Calculations with TPSS in VASP provided the volume per atom and density of 9 crystals that contain germanium, which are listed in the table below. The mean atomic mass requires no calculation, since it is determined by the formula alone.

| crystal | structure | volume per atom (Å³) | density (g/cm³) | mean atomic mass (u) |
|---|---|---|---|---|
| Mg6SiGeSn | Imm2 | 23.2 | 2.9 | 40.6 |
| Si3Ge | R3m | 21.0 | 3.1 | 39.2 |
| Al6SiGe | P-6m2 | 16.3 | 3.4 | 32.8 |
| Mg4GePb | P4/mmm | 24.1 | 4.3 | 62.8 |
| SiGe3 | P-4m2 | 22.7 | 4.5 | 61.5 |
| ZnGeN2 | P3m1 | 11.8 | 5.9 | 41.5 |
| SrGeO3 | cubic perovskite | 11.4 | 6.1 | 41.6 |
| PtGe2 | Pnnm | 17.9 | 10.6 | 113.4 |
| IrGe | Pnma | 15.7 | 14.0 | 132.4 |

A crystal with a higher mean atomic mass usually also has a higher density, with some exceptions. The trend does not hold for Mg6SiGeSn and Al6SiGe. Although the mean atomic mass of Mg6SiGeSn is higher, at 40.6 u compared with 32.8 u, its density is lower: 2.9 g/cm³ against 3.4 g/cm³. Density equals mean atomic mass over volume per atom, so the larger volume per atom of Mg6SiGeSn, 23.2 Å³ against 16.3 Å³ for Al6SiGe, makes it the less dense crystal despite its heavier atoms. Among these crystals, IrGe has the highest density, at 14.0 g/cm³, and Mg6SiGeSn the lowest, at 2.9 g/cm³.